**Calculated elastic constant C44, shear modulus, elastic constant C11 and mean nearest-neighbour distance of crystals that contain beryllium**

This table gives the elastic constant C44, shear modulus, elastic constant C11 and mean nearest-neighbour distance of 16 crystals that contain beryllium, as obtained from PBEsol calculations carried out in VASP 6.6.1.

```
crystal              C44 (GPa)  shear modulus (GPa)  C11 (GPa)  mean nearest-neighbour distance (Å)
MgBeCdS3 (P3m1)             14                19.57       89.5                               2.2857
MgZnBeTe3 (P3m1)            16                20.18       76.8                               2.5571
BeCd2Te2S (I-4m2)           28                21.04       85.2                               2.5060
BeO (zinc blende)          213               153.49      343.1                               1.6469
Be3CdTe4 (P-43m)            35                28.12       82.1                               2.5046
K4BeP2 (R-3m)                5                 8.80       34.6                               2.7201
K4BeSb2 (R-3m)               3                 5.47       25.0                               2.9978
La2Be3As4 (P-6m2)           25                28.24      110.9                               2.3695
BeAg2GeS4 (I-42m)           34                26.67       87.2                               2.2354
Be2C (antifluorite)        211               236.38      578.0                               1.8687
BeCd5Te4Se2 (P3m1)          13                15.50       64.8                               2.6435
Be3HgSe2S2 (P3m1)           35                39.92      119.6                               2.1786
CsBe4P3 (P4/mmm)            40                44.24      153.8                               2.3487
Mg2BeCd2Te5 (R3m)           12                14.04       60.7                               2.6833
Be2HgS3 (P3m1)              36                38.25      118.8                               2.1462
Zn2BeS3 (R3m)               34                39.65      135.5                               2.2048
```

In most cases, a higher elastic constant C11 goes together with a smaller mean nearest-neighbour distance. The trend does not hold for CsBe4P3 and Be2HgS3. Although CsBe4P3 has the higher elastic constant C11 of the two (153.8 GPa against 118.8 GPa), its mean nearest-neighbour distance is larger than that of Be2HgS3 (2.3487 Å against 2.1462 Å). The mean nearest-neighbour distance ranges from 1.6469 Å for BeO to 2.9978 Å for K4BeSb2.

It should be kept in mind that such calculations cannot tell whether every one of these crystals can actually be made. Some are known only on paper.